This table holds calculated volume per atom and density for 13 crystals that contain germanium. The calculations used PBE+U and were run in Quantum ESPRESSO. The mean atomic mass is fixed by the formula of each crystal, so it is not an output of the calculations.

| crystal | structure | volume per atom (Å³) | density (g/cm³) | mean atomic mass (u) |
|---|---|---|---|---|
| TiGe2O6 | C222 | 18.197 | 2.9 | 32 |
| Ti2GePbO6 | I4mm | 14.002 | 5.6 | 47 |
| Hf2TiGeO8 | P2 | 12.825 | 6.5 | 50 |
| HfGeO4 | P2/c | 12.553 | 6.9 | 53 |
| HfTiGe2O8 | I-4m2 | 11.474 | 6.0 | 42 |
| ZrGeO4 | Cmmm | 11.457 | 5.5 | 38 |
| HfGeO4 | Cmmm | 11.325 | 7.7 | 53 |
| Li2TiGeO5 | P4/nmm | 11.228 | 3.5 | 24 |
| ZrGeO4 | P-4m2 | 11.027 | 5.7 | 38 |
| HfTiSiGeO8 | I-4m2 | 11.021 | 5.7 | 38 |
| Li4Ti2SiGeO10 | P-4m2 | 10.867 | 3.3 | 21 |
| TiGeO4 | Cmmm | 10.330 | 4.9 | 31 |
| SiGeO4 | Cmmm | 8.866 | 5.1 | 27 |

In this set, HfGeO4 (Cmmm) has the highest density and TiGe2O6 the lowest density, with values of 7.7 g/cm³ and 2.9 g/cm³. Where the mean atomic mass is higher, the density is mostly higher too.

TiGe2O6 does not follow this: its mean atomic mass is higher than that of Li2TiGeO5 (32 u against 24 u), yet its density is lower (2.9 g/cm³ against 3.5 g/cm³). TiGe2O6 is the less dense of the two even though its atoms are heavier. They take up more room, 18.197 Å³ per atom against 11.228 Å³ for Li2TiGeO5, and this is what decides it. Along TiGeO4 4.9 g/cm³, ZrGeO4 (Cmmm) 5.5 g/cm³, HfGeO4 (Cmmm) 7.7 g/cm³, where one element moves down its group, the density rises step by step. Crystals that contain hafnium (5 of them) average 6.6 g/cm³ in density, while the others average 4.6 g/cm³.